The table below lists the density and effective electron mass of 10 crystals that contain iodine, as calculated with MS2 in VASP 6.6.1. Unlike the other columns, the mean atomic mass derives from the chemical formula alone.

| crystal | density (g/cm³) | mean atomic mass (u) | electron mass (mₑ) |
|---|---|---|---|
| In3I2Br (P-6m2) | 4.797 | 113 | 0.39 |
| CsSnIBrCl (Pmmm) | 4.044 | 99 | 0.07 |
| Rb2CdI2Cl2 (I4/mmm) | 3.922 | 87 | 0.48 |
| Rb2CdI4 (I4/mmm) | 4.083 | 113 | 0.51 |
| BiSeI (Pnma) | 6.789 | 138 | 0.31 |
| CsI (CsCl type) | 4.395 | 130 | 0.31 |
| KAs4IO6 (P6/mmm) | 4.137 | 47 | 0.37 |
| Ca2Cd2SbAsI2 (Fmm2) | 3.855 | 94 | 0.22 |
| Cs2HI (P4/mbm) | 3.788 | 98 | 0.70 |
| Bi4Se4I3Br (Pm) | 6.712 | 134 | 0.33 |

The effective electron mass ranges from 0.07 mₑ for CsSnIBrCl to 0.70 mₑ for Cs2HI. The density and the effective electron mass of these crystals do not appear to be related in any clear way. Despite closely similar values of density (3.855 g/cm³ for Ca2Cd2SbAsI2, 3.788 g/cm³ for Cs2HI), the effective electron mass is 0.22 mₑ for Ca2Cd2SbAsI2 and 0.70 mₑ for Cs2HI.